Here we have 11 crystals that contain tungsten. Their minimum direct gap and mean nearest-neighbour distance were computed with PBE+D3(BJ), using VASP. The mean atomic mass simply comes from the formula and is not an output of the calculations.

| crystal | minimum direct gap (eV) | mean atomic mass (u) | mean nearest-neighbour distance (Å) |
|---|---|---|---|
| W3MoTe3Se5 (Pm) | 0.777 | 118.76 | 2.5831 |
| W2TeSe3 (Pmc2_1) | 0.976 | 122.03 | 2.5667 |
| WMoTe3S (Cm) | 0.957 | 115.77 | 2.5625 |
| WSe2 (R3m) | 1.667 | 113.93 | 2.5360 |
| WMoSe4 (Pm) | 1.251 | 99.28 | 2.5310 |
| WMo3Se8 (Pmm2) | 1.041 | 91.95 | 2.5294 |
| WTeS (P-3m1) | 1.520 | 114.50 | 2.5225 |
| W2Se3S (P2_1/m) | 1.144 | 106.11 | 2.4716 |
| WMo3TeS7 (P3m1) | 1.164 | 68.64 | 2.4306 |
| WMo2Se2S4 (Cm) | 1.373 | 73.55 | 2.4261 |
| WS3 (P4/mbm) | 1.077 | 70.00 | 2.1732 |

As a rule, crystals with a higher mean atomic mass here also have a larger mean nearest-neighbour distance, though not every pair follows it. The tendency does not hold for WTeS compared with WMoSe4. Although the mean atomic mass of WTeS is higher, at 114.50 u against 99.28 u, its mean nearest-neighbour distance of 2.5225 Å is smaller than the 2.5310 Å of WMoSe4. WMo3Se8 and W2Se3S form one more exception. Although W2Se3S has the higher mean atomic mass (106.11 u, compared with 91.95 u for WMo3Se8), the mean nearest-neighbour distance of W2Se3S is smaller, at 2.4716 Å against 2.5294 Å. For the mean nearest-neighbour distance, the extremes are W3MoTe3Se5 (2.5831 Å) and WS3 (2.1732 Å).